Calculated values of the formation energy and elastic constant C11 for 15 crystals that contain gadolinium are collected in the table. The calculations used SevenNet-0 in SevenNet.

\begin{tabular}{lrrr}
\hline
crystal & structure & formation energy (eV/atom) & C11 (GPa) \\
\hline
ThGd & CsCl type & 0.1188 & 33.23 \\
GdCd2 & cubic Laves & -0.2844 & 61.57 \\
Gd2AuSn4 & P-4m2 & -0.5885 & 68.22 \\
Gd2AuSb4 & P-4m2 & -0.7424 & 88.81 \\
GdScTe2 & R-3m & -1.3171 & 95.10 \\
Gd3TiC & Pm-3m & 0.0578 & 123.95 \\
SrGdCu10 & P6/mmm & -0.1261 & 130.79 \\
Gd2GaAu2Sb & P-6m2 & -0.8402 & 148.15 \\
Gd3ZnC & Pm-3m & -0.3302 & 150.87 \\
Gd2GaAu2P & P-6m2 & -0.9039 & 164.64 \\
Gd2CuS4 & I4/mmm & -1.3644 & 169.37 \\
LaGdAs2O8 & I-4m2 & -2.3908 & 182.38 \\
GdLuO3 & P3m1 & -3.5452 & 236.59 \\
Ce2GdO3 & P-3m1 & -2.9078 & 238.08 \\
GdGaO3 & R3c & -2.6700 & 278.07 \\
\hline
\end{tabular}

- Of all the crystals listed, GdGaO3 has the highest elastic constant C11 (278.07 GPa) and ThGd the lowest (33.23 GPa).
- A higher formation energy mostly goes with a lower elastic constant C11 in this table.
- Against this tendency, Gd3ZnC has a higher formation energy than GdScTe2 (−0.3302 eV/atom against −1.3171 eV/atom) and still a higher elastic constant C11 (150.87 GPa against 95.10 GPa).
- Grouping the crystals helps here: the 4 that contain oxygen have a mean elastic constant C11 of 233.78 GPa, the rest a mean of 112.25 GPa.